### Computed gap between filled and empty levels and maximum atomic spin moment of point defects in crystals that contain caesium

The table below lists the gap between filled and empty levels and maximum atomic spin moment of 6 point defects in crystals that contain caesium, calculated with LDA in CP2K. The geometries are taken from an earlier relaxation carried out with r2SCAN.

```
crystal     crystal structure                            defect  gap between filled and empty levels (eV)  max. spin moment of an atom (μB)
Cs3BrCl2                P-3m1         O-doped, cell of 24 atoms                                      0.20                             1.009
Cs2MnTe2                 Ibam  H interstitial, cell of 31 atoms                                      1.28                             4.543
CsFeS2                   Immm  O interstitial, cell of 33 atoms                                      0.44                             3.086
Cs2ZrI3Br3                R3m      Zr vacancy, cell of 35 atoms                                      0.20                             0.965
CsLaS2                   R-3m         P-doped, cell of 28 atoms                                      0.00                             0.725
CsAg2Br3                 Cmcm         S-doped, cell of 24 atoms                                      0.07                             0.386
```

As a rule, though with exceptions, a crystal whose gap between filled and empty levels is larger also has a larger maximum atomic spin moment. Not every pair follows it, however. For S-doped CsAg2Br3 the gap between filled and empty levels is 0.07 eV and for P-doped CsLaS2 it is 0.00 eV, so S-doped CsAg2Br3 has the larger gap between filled and empty levels, but its maximum atomic spin moment of 0.386 μB is smaller than the 0.725 μB found for P-doped CsLaS2.

The largest gap between filled and empty levels in the set belongs to the H interstitial in Cs2MnTe2 (1.28 eV), and the smallest belongs to P-doped CsLaS2 (0.00 eV). A mean gap between filled and empty levels of 0.16 eV is found for the 3 crystals that contain bromine, compared with 0.57 eV for all other entries.